Calculations with rVV10 in VASP provided the Fermi velocity and net spin moment per atom of 6 crystals of four elements, which are presented in the following table. The mean atomic mass is determined by the formula of each crystal and is therefore independent of the calculations.

| crystal | mean Fermi velocity (×10⁵ m/s) | mean atomic mass (u) | net moment per atom (μB) |
|---|---|---|---|
| MnCoNiSi (F-43m) | 2.8 | 50.2 | 1.143 |
| MnFePBr (Pmm2) | 2.8 | 55.4 | 0.966 |
| MnCoNiGe (F-43m) | 2.8 | 61.3 | 1.201 |
| MnCoNiSn (F-43m) | 3.1 | 72.8 | 1.248 |
| MnCoNiPb (F-43m) | 3.1 | 94.9 | 1.304 |
| DySnPBr (R3m) | 1.3 | 98.0 | 1.062 |

Crystals with a higher Fermi velocity tend to have a larger net spin moment per atom as well, although the trend is not without exceptions. MnFePBr and DySnPBr go against this tendency. MnFePBr has the higher Fermi velocity of the two (2.8 ×10⁵ m/s against 1.3 ×10⁵ m/s). Yet its net spin moment per atom is smaller: 0.966 μB against 1.062 μB. The largest net spin moment per atom in the table belongs to MnCoNiPb, with 1.304 μB. At the other end of the range lies MnFePBr, with 0.966 μB. In the sequence MnCoNiSi 1.143 μB, MnCoNiGe 1.201 μB, MnCoNiSn 1.248 μB, MnCoNiPb 1.304 μB, only one element changes, descending one group of the periodic table, and each step raises the net spin moment per atom.